Poisson's ratio, lattice parameter a, density and band gap for crystals of space group Pmm2 that contain phosphorus

Here we look at 15 crystals of space group Pmm2 that contain phosphorus. Their Poisson's ratio, lattice parameter a, density and band gap were calculated with PBEsol, using VASP, and are collected in the table.

| crystal | Poisson's ratio | a (Å) | density (g/cm³) | band gap (eV) |
|---|---|---|---|---|
| AlGa5As4P2 | 0.247 | 3.95 | 4.7 | 1.04 |
| GaIn3P4 | 0.280 | 4.07 | 4.7 | 0.72 |
| B4SbAsP2 | 0.158 | 3.36 | 4.6 | 0.56 |
| Al4Sb3P | 0.274 | 4.23 | 3.9 | 0.52 |
| AlIn5As2P4 | 0.288 | 4.16 | 4.8 | 0.51 |
| AlGaIn2As3P | 0.278 | 4.11 | 4.9 | 0.43 |
| Al4SbAsP2 | 0.274 | 4.03 | 3.3 | 0.43 |
| Al6Sb3As2P | 0.271 | 4.16 | 3.8 | 0.38 |
| Ga4SbAsP2 | 0.244 | 4.00 | 4.9 | 0.36 |
| AlGaBiP | 0.283 | 4.15 | 5.5 | 0.00 |
| In4Sb3P | 0.292 | 4.49 | 5.5 | 0.00 |
| In2AsP | 0.293 | 4.23 | 5.2 | 0.00 |
| In4As3P | 0.298 | 4.27 | 5.4 | 0.00 |
| Ga4Sb3P | 0.250 | 4.20 | 5.3 | 0.00 |
| In4SbAsP2 | 0.296 | 4.30 | 5.3 | 0.00 |

As a rule, the Poisson's ratio and the lattice parameter a rise together here, although the rule need not hold for every pair. Check GaIn3P4 and Ga4Sb3P for yourself. GaIn3P4 has the higher Poisson's ratio (0.280, against 0.250 for Ga4Sb3P), yet its lattice parameter a (4.07 Å) is smaller than that of Ga4Sb3P (4.20 Å). Of the crystals in the table, 7 contain indium. Their mean Poisson's ratio is 0.289, compared with 0.250 for all the others. When one element is replaced by the one below it, the Poisson's ratio does not always change the same way (Al4Sb3P 0.274, Ga4Sb3P 0.250, In4Sb3P 0.292).